Please find below the work function, density of states near the Fermi level and net spin moment per atom of 10 films with (11-20) faces, which I calculated with PBEsol in VASP 6.6.1.

| crystal | crystal structure | film | work function (eV) | DOS within 0.2 eV of the Fermi level (states/eV per atom) | net moment per atom (μB) |
|---|---|---|---|---|---|
| CoCu(11-20) | R-3m | 6.2 Å | 4.600 | 1.0 | 0.8 |
| ZnCrTe2(11-20) | R-3m | 3.9 Å | 4.505 | 0.4 | 1.0 |
| MgZnCuO3(11-20) | P3m1 | 4.8 Å | 4.938 | 0.4 | 0.2 |
| AlCo(11-20) | WC type | 5.4 Å | 4.204 | 0.9 | 0.3 |
| CoPd(11-20) | WC type | 9.3 Å | 4.600 | 1.3 | 1.1 |
| CoCu2Ag(11-20) | P3m1 | 3.9 Å | 4.511 | 0.6 | 0.4 |
| HoScSb2(11-20) | R-3m | 4.2 Å | 4.486 | 1.2 | 1.0 |
| CrNiAs2(11-20) | – | 7 Å, Cr at the surface | 4.598 | 0.8 | 0.3 |
| CoRh(11-20) | WC type | 5.2 Å | 4.678 | 1.4 | 1.4 |
| Al3Co(11-20) | R-3m | 7.0 Å | 4.208 | 0.7 | 0.2 |

As far as this table shows, the net spin moment per atom gives no clear indication of the work function. The work function is largest for MgZnCuO3(11-20) and smallest for AlCo(11-20), at 4.938 eV and 4.204 eV. The 3 crystals that contain copper have a mean work function of 4.683 eV, the others one of 4.468 eV.